Calculated net spin moment per atom and maximum atomic orbital moment of crystals of space group P4/mmm

For 8 crystals of space group P4/mmm we collect here the net spin moment per atom and maximum atomic orbital moment, obtained from calculations with PBEsol+SOC in VASP. The geometries used here come from an earlier relaxation with PBEsol.

```
crystal	net moment per atom (μB)	max. orbital moment of an atom (μB)
CoAg	0.859	0.120
FeCo2Pd	1.604	0.086
SrNiO2	0.136	0.064
MnIr	0.002	0.063
FePt	1.587	0.062
MnSn2	1.002	0.043
Mn2AlCo4Ge	1.125	0.021
MnNi6Sn	0.568	0.018
```

Knowing the net spin moment per atom of a crystal here tells us little about its maximum atomic orbital moment, since the two do not appear to be related in any clear way. In this set, no crystal exceeds CoAg in maximum atomic orbital moment (0.120 μB), and none falls below MnNi6Sn (0.018 μB).